Below are 10 films that contain sodium with their maximum atomic spin moment and surface energy, all calculated with PBEsol using GPAW.

| crystal | crystal structure | film | max. spin moment of an atom (μB) | surface energy (J/m²) |
|---|---|---|---|---|
| NaNiO2(100) | C2/m | 10.0 Å | 0.711 | 0.983 |
| NaCrSe2(11-20) | R-3m | 5.6 Å | 2.927 | 0.769 |
| NaMnSb(100) | P4/nmm | 4.3 Å | 3.366 | 0.608 |
| NaCrS2(11-20) | P-3m1 | 3.5 Å | 2.644 | 0.604 |
| Na2CuF4(010) | P2_1/c | 9.2 Å | 0.703 | 0.456 |
| Cs2NaFeF6(110) | Fm-3m | 6.1 Å | 4.105 | 0.360 |
| Na2MnCl4(010) | Pbam | 5.9 Å | 4.322 | 0.262 |
| NaMnH4(010) | Cmmm | 10.2 Å | 2.817 | 0.117 |
| NaMoF6(001) | Fm-3m | 12.5 Å | 0.893 | 0.076 |
| NaCoO2(010) | Pmmn | 8.6 Å | 1.365 | 0.013 |

Of these, Na2MnCl4(010) has the largest maximum atomic spin moment (4.322 μB) and Na2CuF4(010) the smallest maximum atomic spin moment (0.703 μB). No clear link between maximum atomic spin moment and surface energy appears in these data. With almost equal maximum atomic spin moment, 0.711 μB for NaNiO2(100) and 0.703 μB for Na2CuF4(010), the two still differ clearly in surface energy, 0.983 J/m² against 0.456 J/m². The 3 crystals that contain manganese have a mean maximum atomic spin moment of 3.502 μB, the others one of 1.907 μB.